Calculated mean nearest-neighbour distance, formation energy and density of crystals that contain nitrogen

This entry collects mean nearest-neighbour distance, formation energy and density for 9 crystals that contain nitrogen. The values come from PET-OMat-S calculations carried out in UPET 0.3.1. The mean atomic mass given for each crystal follows from its formula alone.

```
crystal     structure  mean nearest-neighbour distance (Å)  formation energy (eV/atom)  density (g/cm³)  mean atomic mass (u)
Ge2SiN4        P2_1/m                               1.7883                       −0.45            4.544                  32.8
ScAlGaInN4       P2/m                               2.1532                       −0.66            6.060                  39.1
Nb2VN3          P-6m2                               2.1741                       −1.12            7.474                  46.5
GaSiCN           P3m1                               1.8666                       −0.42            4.667                  31.0
AlGaAsN          Pmm2                               2.1176                       −0.37            4.651                  46.4
Hf2CN             R3m                               2.1399                       −1.01           10.377                  95.7
Si2GeSnN4         I-4                               1.9410                       −0.27            4.859                  37.9
Hf5P3CN            Cm                               2.3333                       −1.17           10.581                 101.1
ZrHf2Si2N5     I4/mmm                               2.0154                       −0.91            8.760                  57.4
```

In terms of formation energy, Si2GeSnN4 comes top with −0.27 eV/atom and Hf5P3CN bottom with −1.17 eV/atom. Where the density is higher, the formation energy is usually lower, although the relation is not strict. Si2GeSnN4 and Ge2SiN4 run against this trend. The density of Si2GeSnN4 is higher (4.859 g/cm³ versus 4.544 g/cm³), while its formation energy is higher (−0.27 eV/atom versus −0.45 eV/atom). Among the 3 crystals that contain hafnium, the formation energy averages −1.03 eV/atom. Among the remaining crystals it averages −0.55 eV/atom.